Films with (11-20) faces: band gap, electron affinity and mean nearest-neighbour distance

For 10 films with (11-20) faces, the band gap, electron affinity and mean nearest-neighbour distance were calculated with PBEsol using VASP, and the results are collected in the table below.

| crystal | crystal structure | film | band gap (eV) | electron affinity (eV) | mean nearest-neighbour distance (Å) |
|---|---|---|---|---|---|
| Zn2Hg2SeS3(11-20) | – | 8 Å, Se at the surface | 1.4 | 4.3 | 2.35 |
| InBP2(11-20) | P3m1 | 7.2 Å | 0.5 | 4.3 | 2.09 |
| PbSbAsO6(11-20) | P312 | 5.1 Å | 2.8 | 3.9 | 1.87 |
| CaLiAlF6(11-20) | P312 | 5.0 Å | 6.2 | 2.1 | 1.80 |
| MgCdSe2(11-20) | P3m1 | 10.7 Å | 1.9 | 4.1 | 2.56 |
| Al5As4P(11-20) | R3m | 8.0 Å | 1.1 | 4.4 | 2.41 |
| Cd2SeS(11-20) | P3m1 | 4.2 Å | 2.3 | 3.8 | 2.48 |
| Ga5As2P3(11-20) | R3m | 3.9 Å | 1.6 | 3.8 | 2.32 |
| AlN(11-20) | P6_3/mmc | 6.6 Å | 2.1 | 2.9 | 1.88 |
| Al2InP3(11-20) | P3m1 | 4.0 Å | 2.1 | 3.8 | 2.33 |

The largest electron affinity in the table belongs to Al5As4P(11-20), at 4.4 eV, while the smallest is that of CaLiAlF6(11-20), at 2.1 eV. Crystals with a larger band gap tend to have a smaller electron affinity, although the relation is not strict. The tendency does not hold for PbSbAsO6(11-20) and AlN(11-20). The band gap is 2.8 eV for PbSbAsO6(11-20) and 2.1 eV for AlN(11-20), but the electron affinity of PbSbAsO6(11-20), 3.9 eV, is larger than the 2.9 eV of AlN(11-20). The 4 crystals that contain aluminium have a mean electron affinity of 3.3 eV, against 4.0 eV for the remaining crystals.